This section reports calculated substitution energy, change in volume per atom and distance to the site's neighbours for 15 point defects in crystals that contain lithium. All values come from MACE-MPA-0 calculations carried out in MACE.

```
crystal     crystal structure                                                             defect  substitution energy (eV)  change in volume (%)  mean distance to neighbours (Å)
NaLi6Sc                  R-3m                                         Ga-doped, cell of 32 atoms                      −1.5                −1.666                            2.885
Li2Mg                    Cmcm                                         Sn-doped, cell of 36 atoms                      −1.2                −1.369                            3.127
Li2Fe2AsP                P4mm                                         Se-doped, cell of 24 atoms                       0.2                 0.570                            2.367
Li2GaAu                 F-43m                                         Si-doped, cell of 32 atoms                       0.2                −0.922                            2.641
LiFeP                  P4/nmm                                         Se-doped, cell of 24 atoms                       0.4                 0.950                            2.344
LiMg2Pt                  R-3m  In-doped, +2% biaxial strain in the (111) plane, cell of 32 atoms                       0.5                 0.563                            2.892
LiInTe2                 I-42d                                         Sn-doped, cell of 32 atoms                       0.6                 0.231                            2.852
Li                        hcp                                         Sc-doped, cell of 72 atoms                       0.9                 0.276                            3.109
LiZnFe2As2               P4mm                                         Ni-doped, cell of 24 atoms                       0.9                −1.457                            2.667
Li2ZnSnSe4                I-4                                         Bi-doped, cell of 32 atoms                       1.4                 3.002                            2.853
SrLi4S2Br2             P4/mmm                                         Ag-doped, cell of 36 atoms                       1.5                 0.419                            2.399
LiCl                     R-3m  Pb-doped, +1% biaxial strain in the (111) plane, cell of 32 atoms                       3.2                 2.141                            2.827
Li5NCl2                  R-3m                                          C-doped, cell of 32 atoms                       4.0                 2.221                            2.163
Li7NbO6                    R3                                         Pb-doped, cell of 28 atoms                       4.7                 9.620                            2.318
LiNbO3                    R3c                                         Te-doped, cell of 40 atoms                       5.3                 3.868                            2.233
```

Of the crystals listed, Te-doped LiNbO3 has the highest substitution energy, at 5.3 eV, and Ga-doped NaLi6Sc the lowest substitution energy, at −1.5 eV. The change in volume per atom and the substitution energy broadly rise together: entries whose change in volume per atom is larger mostly have a substitution energy that is higher too. One departure from the trend involves Se-doped Li2Fe2AsP and Ni-doped LiZnFe2As2. The change in volume per atom is 0.570 % for Se-doped Li2Fe2AsP and −1.457 % for Ni-doped LiZnFe2As2, whereas the substitution energy is 0.2 eV and 0.9 eV respectively, so the substitution energy of Se-doped Li2Fe2AsP is lower despite its larger change in volume per atom.

Energies are quoted for neutral defects and refer to atoms being exchanged with the pure elements.